## Computed net spin moment per atom and work function for films with (100) faces

For 15 films with (100) faces, the net spin moment per atom and work function were calculated with r2SCAN using the unnamed plane-wave code. The results are tabulated below. The calculations used structures relaxed beforehand with PBE.

```
crystal         crystal structure                    film  net moment per atom (μB)  work function (eV)
TiNbO4(100)                 I-4m2                   5.9 Å                      0.06                3.71
VO2(100)                     C2/m                  11.5 Å                      0.33                4.92
Ni2PdPt(100)                    –  9 Å, Pd at the surface                      0.62                4.89
Co2Cu(100)                 I4/mmm                   6.4 Å                      1.26                4.38
GdPd2P2(100)               I4/mmm                   4.1 Å                      1.41                3.98
GdPdRuSi2(100)              I-4m2                   4.1 Å                      1.44                4.19
Mn2SiGe(100)                 P2_1                   4.6 Å                      1.47                4.33
Fe7Ru2C3(100)                   –  8 Å, Ru at the surface                      1.59                4.24
Mn2AlAs(100)                 P2_1                   4.7 Å                      1.65                4.22
GdCuAs2(100)               P4/nmm                   7.9 Å                      1.76                4.00
FeNi(100)                    C2/m                  12.4 Å                      1.80                4.86
FeCo5Ru(100)                    –  8 Å, Ru at the surface                      2.04                4.45
Fe2CoNi(100)                 Imm2                   4.9 Å                      2.12                4.24
Fe2Co5(100)                     –  8 Å, Fe at the surface                      2.18                4.16
FeCo(100)                    Cmmm                   7.1 Å                      2.41                3.75
```

Of all entries, FeCo(100) gave the largest net spin moment per atom (2.41 μB) and TiNbO4(100) the smallest (0.06 μB). Across the entries, the work function and the net spin moment per atom varied without a clear pattern between them.